The density and mean nearest-neighbour distance of crystals of space group I-4

For 15 crystals of space group I-4, we calculated the density and mean nearest-neighbour distance with PET-OMat-S+D3(BJ), using UPET, and gathered the results in the table.

```
crystal	density (g/cm³)	mean nearest-neighbour distance (Å)
Hg5Te4Se	7.78	2.762
Cu2HgSiTe4	6.53	2.577
ZnCd2HgTe4	6.29	2.714
Cu2SnPbSe4	6.04	2.503
Cd5Te4Se	5.72	2.742
CuAg2PSe4	5.70	2.368
AlGaCuAgTe4	5.67	2.598
Zn5Te4Se	5.63	2.550
MgCdSn2As4	5.02	2.614
YScGa2N4	5.01	2.027
ZrSnSe4	4.88	2.551
LiAgB2S4	3.65	2.062
Al4SeC2S	3.21	2.074
CsZnPS4	2.89	2.284
AlAsO4	2.85	1.715
```

No crystal in the table exceeds the mean nearest-neighbour distance of Hg5Te4Se, at 2.762 Å, and none falls below that of AlAsO4, at 1.715 Å. There is a clear tendency here for a higher density to come with a larger mean nearest-neighbour distance. Cu2SnPbSe4 and MgCdSn2As4 go against this trend. Cu2SnPbSe4 has the higher density (6.04 g/cm³ against 5.02 g/cm³), yet its mean nearest-neighbour distance is smaller, at 2.503 Å against 2.614 Å. MgCdSn2As4 and YScGa2N4 have nearly the same density, 5.02 g/cm³ and 5.01 g/cm³, but clearly different mean nearest-neighbour distances: 2.614 Å against 2.027 Å. In Zn5Te4Se 2.550 Å, Cd5Te4Se 2.742 Å, Hg5Te4Se 2.762 Å, one element moves down its group while the rest stay the same, and each step raises the mean nearest-neighbour distance.